Band gap and formation energy of crystals that contain sodium

This page collects calculated band gap and formation energy for 13 crystals that contain sodium. The calculations used PBE in CP2K. Expect PBE band gaps to be on the small side. Measured values are usually larger. Some of these crystals exist only on paper. Calculations of this kind do not tell us which ones can be made.

| crystal | band gap (eV) | formation energy (eV/atom) |
|---|---|---|
| NaLiC2 (C2/c) | 3.54 | 0.064 |
| Na3LiH4 (Pm-3m) | 3.60 | −0.209 |
| Na2ScTa2O8 (P4/mmm) | 0.00 | −2.270 |
| KNaLa2Ti4O12 (Imm2) | 2.04 | −3.028 |
| Na2OsO4 (P-62m) | 0.25 | −1.406 |
| Na2OsS4 (P-62m) | 0.00 | −0.433 |
| KNa2AuO2 (Pnnm) | 1.97 | −1.077 |
| Na2TaAsO6 (R-3) | 2.18 | −1.967 |
| Na4TeO5 (P-1) | 1.92 | −1.423 |
| Na3Sc3Ag6AsP5 (P3) | 0.00 | −0.573 |
| NaScAg2AsP (P321) | 0.00 | −0.566 |
| BaNa2Sr3Li2H12 (P-4m2) | 1.63 | −0.406 |
| KNaBi2O6 (R3) | 1.15 | −1.107 |

The highest formation energy in the table belongs to NaLiC2, at 0.064 eV/atom. The lowest belongs to KNaLa2Ti4O12, at −3.028 eV/atom. In these crystals, formation energy and band gap do not appear to be related in any clear way. Na2OsO4 and Na4TeO5 have nearly the same formation energy, −1.406 eV/atom and −1.423 eV/atom. Their band gap differs clearly: 0.25 eV against 1.92 eV. The mean formation energy is −1.754 eV/atom for the 7 crystals that contain oxygen. It is −0.354 eV/atom for all other entries.